This table holds volume per atom, band gap and density for 12 crystals that contain zinc. The values come from PBEsol calculations in VASP. Measured band gaps are usually larger than those from PBEsol.

```
crystal	volume per atom (Å³)	band gap (eV)	density (g/cm³)
MgZnTe2 (Pmn2_1)	30.6	1.657	4.7
MgZn7Se8 (Pm)	22.9	1.356	5.0
Zn3BeSe4 (P3m1)	21.1	1.666	5.1
HfZnCd (Pma2)	18.0	0.000	11.0
Zn4Cd3Ag (Im-3m)	17.0	0.000	8.7
CaZn5 (P6/mmm)	16.8	0.000	6.0
Zn6SeS5 (C2/m)	16.2	0.000	5.4
Zn3GaN (Pm-3m)	14.1	0.000	6.6
Zn3CdO4 (P-43m)	12.8	0.228	6.0
Zn2SnO4 (I-42d)	12.5	0.883	6.0
Zn3Ga2O6 (R3m)	11.1	0.938	5.9
Mg2ZnO3 (Pmmm)	9.5	2.328	4.7
```

Where the band gap is larger, the density is mostly lower. Compare Zn3CdO4 and Zn6SeS5: the band gap is 0.228 eV against 0.000 eV, the density 6.0 g/cm³ against 5.4 g/cm³, so Zn3CdO4 combines a larger band gap with a density that is higher. Averaged over the 3 crystals that contain magnesium, the band gap is 1.780 eV. The remaining crystals average 0.413 eV.